Here we compare effective electron mass, formation energy and density for 8 crystals of space group R3m. The values come from calculations with r2SCAN, run in VASP 6.6.1.

| crystal | electron mass (mₑ) | formation energy (eV/atom) | density (g/cm³) |
|---|---|---|---|
| Al5B2P7 | 0.365 | -0.442 | 2.46 |
| Al4GaAsP4 | 0.331 | -0.672 | 2.99 |
| Al3Ga2P5 | 0.348 | -0.656 | 3.06 |
| ScGe3H3O6 | 0.866 | -1.460 | 3.28 |
| K2IBrO6 | 0.543 | -0.904 | 3.65 |
| RbGeI3 | 0.273 | -1.019 | 4.13 |
| Cs3RbLi2In2F12 | 0.701 | -3.024 | 4.80 |
| K2TaNbO6 | 0.578 | -2.888 | 5.78 |

At the top of the range is K2TaNbO6, with the highest density: 5.78 g/cm³. At the bottom is Al5B2P7, with 2.46 g/cm³. There is a tendency here. Crystals with a higher density mostly show a lower formation energy. Al3Ga2P5 goes against this. Its density is higher than that of Al4GaAsP4, 3.06 g/cm³ against 2.99 g/cm³. Yet its formation energy is higher: -0.656 eV/atom against -0.672 eV/atom.